The table lists distance to the site's neighbours, density of states near the Fermi level and change in volume per atom for 8 point defects in crystals that contain palladium, calculated with LDA in VASP.

```
crystal      crystal structure                                             defect  mean distance to neighbours (Å)  DOS within 0.4 eV of the Fermi level (states/eV per atom)  change in volume (%)
Pd                         fcc                         Sb-doped, cell of 27 atoms                            2.736                                                       1.44                   1.2
PdSe2                     Pa-3                                           12.5% As                            2.489                                                       0.53                  -0.5
LaPd2Sb2                P4/nmm                         Sr-doped, cell of 30 atoms                            3.541                                                       0.40                   0.3
In2Pd8Se                P4/mmm                                           12.5% Sn                            2.786                                                       0.36                   0.1
Cu7Pd                     Pmmm                                           7.14% Cd                            2.634                                                       0.30                   3.9
Pd3PtSi2Ge2                 Pm                                             25% Pb                            2.774                                                       0.28                   4.3
PdPt3Si4                    Pm  8.33% Co, +1.5% biaxial strain in the (010) plane                            2.574                                                       0.26                  -1.2
PdPt3Si2Ge2                 Pm                                           12.5% Al                            2.638                                                       0.26                  -0.4
```

Of the entries, 3 contain platinum. Their density of states near the Fermi level averages 0.27 states/eV per atom, that of the others 0.61 states/eV per atom. Knowing the change in volume per atom of a crystal here says little about its density of states near the Fermi level.